### Surface energy and electron affinity across a set of films that contain zirconium

This section collects the surface energy and electron affinity of 12 films that contain zirconium. Every value was obtained from PBEsol calculations carried out in VASP.

| crystal | crystal structure | film | surface energy (J/m²) | electron affinity (eV) |
|---|---|---|---|---|
| Li2ZrF6(10-10) | P-31m | 12.9 Å | 0.279 | 2.021 |
| ZrSiO4(001) | I4_1/a | 13.1 Å | 1.089 | 3.331 |
| ZrGeO4(010) | P2_1/c | 9.3 Å | 1.055 | 4.763 |
| ZrSeO(001) | P2_13 | 8.7 Å | 1.233 | 3.187 |
| ZrSnS4(110) | Imma | 10.3 Å | 0.384 | 5.103 |
| ZrSiC2(11-20) | P3m1 | 6.6 Å | 1.354 | 3.701 |
| ZrTiO4(001) | I4_1/a | 5.2 Å | 1.010 | 4.197 |
| BaSrZr2O6(100) | I-42m | 5.8 Å | 1.023 | 1.353 |
| Ba2ZrO4(100) | I4/mmm | 6.3 Å | 0.970 | 1.304 |
| ZrO2(001) | P4_2/mnm | 4.9 Å | 2.174 | 2.157 |
| BaZrS3(001) | Pnma | 3.5 Å | 0.894 | 4.076 |
| ZrS2(001) | P2_1/c | 6.2 Å | 0.634 | 5.203 |

Among all entries, the highest surface energy is found for ZrO2(001) and the lowest surface energy for Li2ZrF6(10-10), with values of 2.174 J/m² and 0.279 J/m² respectively. Here the electron affinity varies without any evident dependence on the surface energy. Averaged over the 7 crystals that contain oxygen, the surface energy is 1.222 J/m², compared with 0.709 J/m² for the others.